### Overview of crystals of space group P-3m1 with calculated Young's modulus and Debye temperature

This table gives calculated values, not measured ones: the Young's modulus and Debye temperature of 10 crystals of space group P-3m1, obtained with MACE-MPA-0 in MACE.

```
crystal     Young's modulus (GPa)  elastic Debye temperature (K)
HfWN2                         285                         407.12
MnFe2                         201                         468.34
MgNiO2                        262                         716.87
Ca2MgNi3H9                    129                         595.63
Y2CuAgO4                       87                         325.80
HfMo2N3                       369                         551.02
SrCd2As2                       65                         232.97
Sc5GaN6                       334                         796.36
Al3Co                         106                         429.89
AlIr2Si2                      195                         359.48
```

A higher Debye temperature tends to go with a higher Young's modulus in this table. Counter to this tendency, the Young's modulus of Ca2MgNi3H9 (129 GPa) is lower than that of HfWN2 (285 GPa), even though the Debye temperature of Ca2MgNi3H9 is higher (595.63 K vs 407.12 K). A further exception is MgNiO2. Compared with HfMo2N3, it shows a higher Debye temperature (716.87 K versus 551.02 K) but a Young's modulus that is lower (262 GPa versus 369 GPa). SrCd2As2 marks the lower end of the Debye temperature values with 232.97 K, and Sc5GaN6 the upper end with 796.36 K.